The following table summarizes calculated effective electron mass, mean nearest-neighbour distance, band gap and formation energy for 11 crystals that contain zinc. The calculations employed r2SCAN+D3(BJ)-ATM as implemented in the unnamed code.

```
crystal                 electron mass (mₑ)  mean nearest-neighbour distance (Å)  band gap (eV)  formation energy (eV/atom)
Mg4Zn3O7 (C2/m)                      0.313                                 2.09           3.01                      -2.399
ZnH10C10N2F4 (P2_1/c)                2.621                                 1.23           2.92                      -0.563
ZnH10C10N2Cl4 (P2_1/c)               4.400                                 1.31           2.46                      -0.357
MgZn3Se4 (Cc)                        0.152                                 2.46           2.21                      -0.978
MgZn4O5 (Imm2)                       0.236                                 1.96           1.57                      -1.882
ZnSn3O4 (Fmm2)                       0.327                                 2.06           1.50                      -1.339
MgZn4S3O2 (Imm2)                     0.218                                 2.08           1.36                      -1.383
Mg2Zn2CdO5 (Imm2)                    0.278                                 1.99           1.34                      -2.022
MgZn3Cd2O6 (P31m)                    0.196                                 1.99           1.14                      -1.671
Zn4TeSe3 (P3m1)                      0.129                                 2.47           1.08                      -0.734
Zn3Ga3Sb2AsS3 (Cm)                   0.158                                 2.40           0.66                      -0.562
```

Among the crystals considered, ZnH10C10N2Cl4 has the largest effective electron mass (4.400 mₑ), while Zn4TeSe3 has the smallest (0.129 mₑ). With some exceptions, the crystals with a larger effective electron mass show a smaller mean nearest-neighbour distance.

A counterexample is given by Mg4Zn3O7 and MgZn3Cd2O6. With an effective electron mass of 0.313 mₑ, Mg4Zn3O7 exceeds MgZn3Cd2O6 (0.196 mₑ) in this respect, but its mean nearest-neighbour distance, 2.09 Å, is larger than the 1.99 Å found for MgZn3Cd2O6. The mean effective electron mass is 0.232 mₑ for the 6 crystals that contain magnesium and 1.527 mₑ for all others.